Table of volume per atom and density for crystals of space group P-6m2

For 13 crystals of space group P-6m2, we worked out the volume per atom and density. The method was PBE, and the program was VASP. The table shows the values. The column with the mean atomic mass needs no calculation. The formula is enough to find it.

\begin{tabular}{lrrr}
\hline
crystal & mean atomic mass (u) & volume per atom (Å³) & density (g/cm³) \\
\hline
SmTa3Cl2 & 127.35 & 29.85 & 7.08 \\
Al3Cl & 29.10 & 18.02 & 2.68 \\
Dy3GaS2 & 103.56 & 22.93 & 7.50 \\
Tl8H & 181.78 & 29.10 & 10.37 \\
Al3Rh2 & 57.35 & 15.64 & 6.09 \\
Sc2BeTe4 & 87.05 & 33.01 & 4.38 \\
NaInTe & 88.47 & 30.92 & 4.75 \\
GaSb5 & 113.09 & 26.26 & 7.15 \\
TiAs3Te & 80.05 & 22.10 & 6.01 \\
Ga2SnSe & 84.28 & 23.09 & 6.06 \\
GaSi2 & 41.96 & 20.84 & 3.34 \\
Ba2AsTe & 119.30 & 50.86 & 3.90 \\
Al5Ni & 32.27 & 15.24 & 3.52 \\
\hline
\end{tabular}

The highest density belongs to Tl8H, with 10.37 g/cm³. The lowest density belongs to Al3Cl, with 2.68 g/cm³. In most cases, a higher mean atomic mass goes with a higher density. There may be exceptions. An exception is Ba2AsTe. Its mean atomic mass is higher than that of Al3Rh2, at 119.30 u against 57.35 u. Its density is lower, though, at 3.90 g/cm³ against 6.09 g/cm³. Density is mass per volume. Ba2AsTe has heavier atoms, but its volume per atom is 50.86 Å³, while that of Al3Rh2 is 15.64 Å³. This is why Ba2AsTe is less dense. The 3 crystals that contain aluminium have a mean density of 4.10 g/cm³. For the rest, the mean is 6.05 g/cm³.